# Crystals of four elements: minimum direct gap and formation energy

For 9 crystals of four elements, the minimum direct gap and formation energy were calculated with PBE, using SIESTA. The values are given in the table below. It should be noted that the mean atomic mass is taken from the formula rather than from the calculations. It cannot be concluded from these calculations that all of the crystals listed can be made, since some exist only on paper.

```
crystal,minimum direct gap (eV),formation energy (eV/atom),mean atomic mass (u)
YSc2AlO6 (R3),4.40,-3.3726,30.18
Sc2AlGaO6 (Cm),3.57,-3.0078,28.26
Li2Ta2PbO7 (I4/mmm),2.81,-2.4811,57.91
Zr2HfTiO8 (Pmm2),2.30,-3.3089,44.73
HfTi2Pb3O9 (P4/mmm),1.65,-2.5053,69.32
YScGa2N4 (Cm),1.32,-1.0193,41.17
GaInBN3 (Cm),1.32,-0.2493,39.56
Al2InBN4 (Pmm2),0.87,-0.4106,29.45
YScInN3 (I4mm),0.66,-1.2579,48.45
```

For most entries, a higher formation energy is accompanied by a smaller minimum direct gap. An exception is found in GaInBN3 and YScInN3: GaInBN3 has the higher formation energy of the two (-0.2493 eV/atom against -1.2579 eV/atom), yet its minimum direct gap is larger than that of YScInN3 (1.32 eV against 0.66 eV). YSc2AlO6 (formation energy -3.3726 eV/atom, minimum direct gap 4.40 eV) and Zr2HfTiO8 (formation energy -3.3089 eV/atom, minimum direct gap 2.30 eV) agree closely in the first property but not in the second.